# A comparison of band gaps for crystals of space group P-3m1

For this report, the band gaps of 7 crystals of space group P-3m1 were calculated with LDA using SIESTA 5.4.2, and the results are collected in the following table. For the structures, I used geometries that had been relaxed earlier with PBE. It should be said that the mean atomic mass does not come from the calculations but simply from the formula of each crystal.

| crystal | mean atomic mass (u) | band gap (eV) |
|---|---|---|
| TaAlN2 | 58.99 | 0.000 |
| NbAl2Ru3 | 75.01 | 0.000 |
| ScIn3O6 | 48.54 | 1.030 |
| BaMg2Sb2 | 85.89 | 1.055 |
| ScGa3O6 | 35.01 | 2.021 |
| ScAl3O6 | 22.19 | 3.932 |
| Rb2SnF6 | 44.85 | 4.902 |

In the series ScAl3O6 3.932 eV, ScGa3O6 2.021 eV, ScIn3O6 1.030 eV, only one element changes as it moves down a group of the periodic table, and the band gap falls at each step. The mean atomic mass and the band gap appear to be inversely linked, since a higher mean atomic mass generally comes with a smaller band gap in this set. BaMg2Sb2 does not follow this trend, however: its mean atomic mass is higher than that of TaAlN2 (85.89 u against 58.99 u), yet its band gap, 1.055 eV, is larger than the 0.000 eV of TaAlN2.